# Calculated maximum zone-centre phonon frequency without LO shift, Young's modulus, minimum optical phonon frequency and longitudinal speed of sound for crystals of space group P4/mmm that contain bismuth

For this part of the report, 10 crystals of space group P4/mmm that contain bismuth were calculated with PBEsol in VASP 6.6.1, and their maximum zone-centre phonon frequency without LO shift, Young's modulus, minimum optical phonon frequency and longitudinal speed of sound are given in the table.

| crystal | max. phonon at Γ, no LO shift (cm⁻¹) | Young's modulus (GPa) | min. optical phonon at Γ (cm⁻¹) | longitudinal speed of sound (km/s) |
|---|---|---|---|---|
| NaTi2BiO6 | 767.6 | 231 | -164.41 | 7.11 |
| LuBi2ClO4 | 541.9 | 108 | 57.38 | 3.91 |
| YBi2ClO4 | 532.8 | 102 | 56.73 | 4.12 |
| LuBi2IO4 | 527.4 | 110 | 58.59 | 3.82 |
| CsBi | 89.8 | 47 | 58.46 | 2.63 |
| CaMg2BiN | 373.3 | 128 | 81.87 | 5.08 |
| BaPbBi2 | 116.6 | 50 | 14.31 | 2.64 |
| LuBi2BrO4 | 536.9 | 110 | 58.59 | 3.84 |
| CaPbBi2 | 147.4 | 31 | 55.38 | 2.58 |
| LuGa2BiO6 | 772.5 | 255 | -190.13 | 5.96 |

I found that a higher longitudinal speed of sound usually went together with a higher Young's modulus. YBi2ClO4 and LuBi2IO4 went against this. With 4.12 km/s, YBi2ClO4 had a higher longitudinal speed of sound than LuBi2IO4, which had 3.82 km/s. Even so, the Young's modulus of YBi2ClO4, 102 GPa, was lower than that of LuBi2IO4, 110 GPa. The mean Young's modulus was 153 GPa for the 6 crystals that contain oxygen and 64 GPa for the remaining ones. At the top end, the Young's modulus of LuGa2BiO6 was 255 GPa. At the bottom end was CaPbBi2, with a Young's modulus of 31 GPa. Some frequencies in the phonon table were listed as negative. These were imaginary frequencies, and they showed that the structure was not stable in the form we calculated.